### Computed band gaps of some crystals that contain magnesium

The table collects calculated band gaps for 13 crystals that contain magnesium. The method was r2SCAN+rVV10, and the program VASP 6.6.1. The calculations use structures that had previously been relaxed with PBE. The mean atomic mass is not a result of the calculations. It follows directly from the chemical formula.

| crystal | structure | band gap (eV) | mean atomic mass (u) |
|---|---|---|---|
| MgRuAs2 | R3m | 0.0 | 68.8 |
| Ba3Mg2Hf3As10 | Amm2 | 0.0 | 97.0 |
| MgZnHg2O4 | Pmmm | 0.0 | 69.4 |
| MgHgTe2 | P6_3mc | 0.5 | 120.0 |
| YbMg2Bi2 | P-3m1 | 0.9 | 127.9 |
| MgCoO2 | Cm | 1.2 | 28.8 |
| MgZnO2 | P3m1 | 2.2 | 30.4 |
| Mg3ZnO4 | Pm-3m | 2.8 | 25.3 |
| Mg2Ti3O8 | P6_3mc | 3.1 | 24.6 |
| MgS | rock salt | 3.4 | 28.2 |
| MgScGaO4 | R3m | 3.6 | 29.0 |
| Ba3CaMg2B3O9F3 | R3 | 4.3 | 35.0 |
| MgO | rock salt | 5.3 | 20.2 |

Crystals with a higher mean atomic mass mostly have a smaller band gap. Not every pair fits, however. For Ba3CaMg2B3O9F3 and Mg3ZnO4 the mean atomic mass is 35.0 u and 25.3 u, and the band gap is 4.3 eV and 2.8 eV, so the higher mean atomic mass here goes with the larger band gap. If we separate the 8 crystals that contain oxygen from the rest, we find a mean band gap of 2.8 eV for them and of 1.0 eV for the others. Compare MgCoO2 and MgScGaO4. Their mean atomic mass is almost equal, at 28.8 u and 29.0 u, whereas the band gap is 1.2 eV for the one and 3.6 eV for the other.